# Calculation of lattice parameter a, density and maximum zone-centre phonon frequency without LO shift for crystals of the Cu3Au type

The lattice parameter a, density and maximum zone-centre phonon frequency without LO shift of 10 crystals of the Cu3Au type have been calculated with r2SCAN, using VASP. The results are collected in the following table.

| crystal | a (Å) | density (g/cm³) | max. phonon at Γ, no LO shift (cm⁻¹) |
|---|---|---|---|
| CaBi3 | 4.9758 | 9.0 | 133.4 |
| Ti3Sn | 4.1583 | 6.1 | 249.2 |
| MgTi3 | 4.1564 | 3.9 | 306.2 |
| ScAl3 | 4.0857 | 3.1 | 346.5 |
| Nb3Si | 4.0793 | 7.5 | 291.8 |
| Ag3Pt | 4.0547 | 12.9 | 177.0 |
| TaMo3 | 4.0487 | 11.7 | 224.4 |
| CuAu3 | 4.0124 | 16.8 | 157.8 |
| Fe3Pt | 3.7429 | 11.5 | 273.6 |
| Cu3Ag | 3.7297 | 9.6 | 228.9 |

Crystals with a higher density tend to have a lower maximum zone-centre phonon frequency without LO shift. Against the trend, a higher density is found for TaMo3 than for CaBi3 (11.7 g/cm³ and 9.0 g/cm³), whereas the maximum zone-centre phonon frequency without LO shift of TaMo3 is higher: 224.4 cm⁻¹, compared with 133.4 cm⁻¹.